Results for crystals that contain nitrogen: longitudinal speed of sound, transverse speed of sound and shear modulus

We calculate the longitudinal speed of sound, transverse speed of sound and shear modulus of 7 crystals that contain nitrogen with PBEsol in VASP 6.6.1, and the table below gives the results.

| crystal | structure | longitudinal speed of sound (km/s) | transverse speed of sound (km/s) | shear modulus (GPa) |
|---|---|---|---|---|
| ZrTaCN | P4/mmm | 7.158 | 4.2 | 193 |
| Hf2MoC2N | I4mm | 6.657 | 3.9 | 184 |
| ZrTaN2 | P-6m2 | 6.929 | 3.9 | 174 |
| Sc2SN | P4/mmm | 8.464 | 5.1 | 104 |
| SrTaNO2 | P4mm | 5.971 | 3.4 | 91 |
| MgSiN2 | P3m1 | 9.351 | 5.2 | 82 |
| CaMg2AsN | P4/mmm | 6.931 | 4.3 | 65 |

The longitudinal speed of sound is highest for MgSiN2, at 9.351 km/s, and lowest for SrTaNO2, at 5.971 km/s. The longitudinal speed of sound tends to rise with the transverse speed of sound: where the transverse speed of sound is higher, the longitudinal speed of sound is mostly higher too. CaMg2AsN and ZrTaCN go against this tendency. The transverse speed of sound of CaMg2AsN is higher (4.3 km/s against 4.2 km/s), yet its longitudinal speed of sound is lower (6.931 km/s against 7.158 km/s). For the remaining crystals the mean longitudinal speed of sound is 7.851 km/s, while for the 3 that contain tantalum it is 6.686 km/s.